# Comparing maximum atomic spin moment and maximum gap near the Fermi level across point defects in crystals that contain fluorine

This table gives calculated maximum atomic spin moment and maximum gap near the Fermi level for 7 point defects in crystals that contain fluorine. All values come from r2SCAN calculations that we run in Quantum ESPRESSO 7.5. Before these calculations, we relax the crystal structures with PBE.

```
crystal  crystal structure                                                               defect  max. spin moment of an atom (μB)  max. gap near the Fermi level (eV)
CrF3                  R-3c                                    Cr interstitial, cell of 33 atoms                             3.111                               0.813
MgF2                rutile  Au-doped, +1.5% biaxial strain in the (001) plane, cell of 24 atoms                             0.639                               2.119
KNbF6             P4_2/mcm                                           Mo-doped, cell of 32 atoms                             0.530                               3.708
RhF3                  R-3c                                                              16.7% O                             0.451                               0.713
CaCuF4              I4/mcm                                         Ca vacancy, cell of 23 atoms                             0.434                               4.468
CdF2              fluorite                                         Cd vacancy, cell of 23 atoms                             0.158                               3.885
CsRbClF               P4mm                                         Cl vacancy, cell of 31 atoms                             0.016                               4.294
```

The largest maximum gap near the Fermi level we find is that of the Ca vacancy in CaCuF4, 4.468 eV, and the smallest maximum gap near the Fermi level is that of RhF3 with 16.7% O, 0.713 eV. The maximum gap near the Fermi level and the maximum atomic spin moment mostly move in opposite directions: a larger maximum gap near the Fermi level usually comes with a smaller maximum atomic spin moment. The trend breaks for Au-doped MgF2 and RhF3 with 16.7% O. Although the maximum gap near the Fermi level of Au-doped MgF2 is larger (2.119 eV, compared with 0.713 eV for RhF3 with 16.7% O), the maximum atomic spin moment of Au-doped MgF2 is larger (0.639 μB, compared with 0.451 μB).